We calculated the effective electron mass, effective hole mass and band gap of 14 crystals that contain vanadium with r2SCAN, using GPAW, and list them in the table.

```
crystal     structure  electron mass (mₑ)  hole mass (mₑ)  band gap (eV)
LuVS4        I4_1/amd               0.595             1.1           0.80
Na3VSe4         I-43m               0.847             0.6           0.88
VCu3Se3S          R3m               1.657             0.6           0.99
Lu2VAsS8        I-4m2               0.814             1.2           1.02
V2WO8            Cmm2               0.834             1.9           1.27
VAgO3             R-3               2.450             2.0           1.61
K4NbVAg2S8       F222               4.116             1.5           1.64
K2LiVS4          Fddd               1.713             2.0           1.81
Rb2LiVS4         Fddd               1.704             2.0           1.84
TaVO5          P2_1/m               2.822             2.4           1.87
Cs2LiVS4         Fddd               1.643             2.3           1.87
V2O5             Pmmn               2.755             2.5           2.05
V2Cd2O7          C2/m               1.530             2.1           2.81
Cs2CaV4O12     P4/mmm               2.245             2.8           2.83
```

On the whole, the effective hole mass is larger where the band gap is larger, although the rule is not strict. One exception is V2Cd2O7, which has a larger band gap than TaVO5 (2.81 eV against 1.87 eV) but a smaller effective hole mass (2.1 mₑ against 2.4 mₑ). A mean effective hole mass of 2.3 mₑ belongs to the 6 crystals that contain oxygen, and one of 1.4 mₑ to all the others.